# Crystals that contain cadmium and their band gaps

For 18 crystals that contain cadmium, we calculated the band gaps with GLLB-SC, running GPAW. Here is what came out. The crystal structures were relaxed beforehand with r2SCAN. The mean atomic mass needs no calculation, since the formula fixes it.

```json
[
  {"crystal": "Zn3Cd3Te4S2 (Pm)", "mean atomic mass (u)": 92.32, "band gap (eV)": 0.8},
  {"crystal": "MgCdHg2Se4 (Pmm2)", "mean atomic mass (u)": 106.72, "band gap (eV)": 0.9},
  {"crystal": "Cd2TeSe (Cm)", "mean atomic mass (u)": 107.85, "band gap (eV)": 1.1},
  {"crystal": "ZnCdTeSe (Pmm2)", "mean atomic mass (u)": 96.09, "band gap (eV)": 1.2},
  {"crystal": "Cd2TeSe (C2)", "mean atomic mass (u)": 107.85, "band gap (eV)": 1.2},
  {"crystal": "ZnCdTeSe (R3m)", "mean atomic mass (u)": 96.09, "band gap (eV)": 1.4},
  {"crystal": "ZnCd5Se6 (P3m1)", "mean atomic mass (u)": 91.77, "band gap (eV)": 1.4},
  {"crystal": "ZnCdTe2 (P-4m2)", "mean atomic mass (u)": 108.25, "band gap (eV)": 1.5},
  {"crystal": "ZnCdSe2 (Pmc2_1)", "mean atomic mass (u)": 83.93, "band gap (eV)": 1.7},
  {"crystal": "Cd2SeS (Pmc2_1)", "mean atomic mass (u)": 83.96, "band gap (eV)": 1.8},
  {"crystal": "MgCd2HgS4 (P3m1)", "mean atomic mass (u)": 72.24, "band gap (eV)": 1.9},
  {"crystal": "Zn3CdSe4 (P-43m)", "mean atomic mass (u)": 78.05, "band gap (eV)": 2.0},
  {"crystal": "MgZn2CdTe4 (Cm)", "mean atomic mass (u)": 97.23, "band gap (eV)": 2.1},
  {"crystal": "ZnCd5S6 (P3m1)", "mean atomic mass (u)": 68.32, "band gap (eV)": 2.3},
  {"crystal": "MgCdSi2As2P2 (C2)", "mean atomic mass (u)": 50.58, "band gap (eV)": 2.4},
  {"crystal": "ZnCd3S4 (P3m1)", "mean atomic mass (u)": 66.36, "band gap (eV)": 2.5},
  {"crystal": "CdPbS2 (P3m1)", "mean atomic mass (u)": 95.93, "band gap (eV)": 2.5},
  {"crystal": "MgCd5S6 (P31m)", "mean atomic mass (u)": 64.89, "band gap (eV)": 2.9}
]
```

Where the mean atomic mass is higher, the band gap is usually smaller. ZnCdTe2 and Zn3Cd3Te4S2 go against this. The mean atomic mass of ZnCdTe2 is higher (108.25 u versus 92.32 u), but its band gap, 1.5 eV, is larger than the 0.8 eV of Zn3Cd3Te4S2. The band gap is largest for MgCd5S6 and smallest for Zn3Cd3Te4S2, with values of 2.9 eV and 0.8 eV. Averaged over the 7 crystals that contain tellurium, the band gap is 1.3 eV. The other crystals average 2.0 eV. Compare ZnCdTeSe (Pmm2) and MgZn2CdTe4. Their mean atomic mass values, 96.09 u and 97.23 u, are nearly equal, whereas their band gap values, 1.2 eV and 2.1 eV, are clearly apart.